**Table of elastic constant C12, elastic constant C44, effective hole mass and longitudinal speed of sound for crystals that contain potassium**

For each of the 6 crystals that contain potassium below, the elastic constant C12, elastic constant C44, effective hole mass and longitudinal speed of sound were calculated with PBEsol, using CP2K 2026.2.

| crystal | structure | C12 (GPa) | C44 (GPa) | hole mass (mₑ) | longitudinal speed of sound (km/s) |
|---|---|---|---|---|---|
| KN3 | R-3m | 9.84 | 3 | 2.181 | 3.78 |
| KPO3 | R3m | 11.13 | 5 | 2.888 | 3.29 |
| K3IBr2 | P-6m2 | 10.68 | 8 | 1.212 | 2.78 |
| KPb2Br5 | I4/mcm | 18.98 | 9 | 1.118 | 2.42 |
| KLi2Sb | Heusler | 10.13 | 12 | 0.205 | 3.84 |
| KYS2 | R-3m | 25.69 | 29 | 0.533 | 5.26 |

On the whole, the effective hole mass tends to be smaller where the elastic constant C44 is higher. Compare KPO3 and KN3: the elastic constant C44 is higher for KPO3 (5 GPa as opposed to 3 GPa), yet the effective hole mass of KPO3 is larger, at 2.888 mₑ against 2.181 mₑ.